# Computed net spin moment per atom and volume per atom across crystals of space group Ibam

This section collects net spin moment per atom and volume per atom for 16 crystals of space group Ibam. The values are results of PBE+U calculations carried out with VASP. The results here do not indicate whether every crystal listed can be made. Several may exist only on paper.

```
crystal      net moment per atom (μB)  volume per atom (Å³)
Gd2ZnBi2                         2.93                 29.11
Eu2SnP2                          2.83                 28.75
K2Tl3FeO4                        0.00                 28.23
Gd2ZnSb2                         0.00                 27.27
Eu2GeP2                          2.86                 25.72
Cs2FeO2                          0.00                 24.57
Rb2Na3CrO4                       0.30                 19.13
Rb2Na3FeO4                       0.00                 18.79
Eu2Pd3P5                         1.40                 18.15
Gd2Pd3Si5                        0.00                 17.34
Cs2FeCu3O4                       0.50                 16.87
Gd2Rh3Si5                        0.00                 16.74
Eu2Mn2CoSi5                      1.01                 16.57
Gd2Mo4Si5                        1.29                 16.56
Gd2Co3Si5                        1.46                 15.11
MnB3O6                           0.40                  9.57
```

At the upper end of the volume per atom column stands Gd2ZnBi2 with 29.11 Å³. At the lower end stands MnB3O6 with 9.57 Å³. The volume per atom does not follow the net spin moment per atom in any evident way for this set of crystals. The 5 crystals that contain silicon have a mean volume per atom of 16.46 Å³, the others one of 22.38 Å³.